Below are calculated values of the work function, density of states near the Fermi level and mean nearest-neighbour distance for 7 films that contain barium. The method throughout was PBE, run in the unnamed plane-wave code.

```
crystal            crystal structure                     film  work function (eV)  DOS within 0.2 eV of the Fermi level (states/eV per atom)  mean nearest-neighbour distance (Å)
BaSrCuO3(100)                   Pmmn                    3.7 Å                1.32                                                      0.352                                2.119
Ba6Pd5Pb4O15(100)                  –  10 Å, Pb at the surface                4.01                                                      0.266                                2.198
Ba2PdO3(100)                       –  10 Å, Ba at the surface                2.49                                                      0.323                                2.208
BaCaGa4P4(11-20)               P-3m1                    5.9 Å                3.90                                                      0.399                                2.477
BaCu(10-10)                 P6_3/mmc                    7.7 Å                2.69                                                      0.821                                2.828
Ba5LaAl4Si4(010)                   –  10 Å, La at the surface                2.99                                                      0.736                                2.862
Ba5SrAl4Si4(010)                   –  10 Å, Sr at the surface                2.87                                                      0.664                                2.879
```

Taken across the table, the crystals with the larger mean nearest-neighbour distance mostly show the higher density of states near the Fermi level too. It does not hold for Ba5SrAl4Si4(010) against BaCu(10-10): mean nearest-neighbour distance 2.879 Å against 2.828 Å, but density of states near the Fermi level 0.664 states/eV per atom against 0.821 states/eV per atom, so the density of states near the Fermi level of Ba5SrAl4Si4(010) is lower. Splitting the table, the 3 crystals that contain oxygen average 0.314 states/eV per atom in density of states near the Fermi level, and the rest average 0.655 states/eV per atom.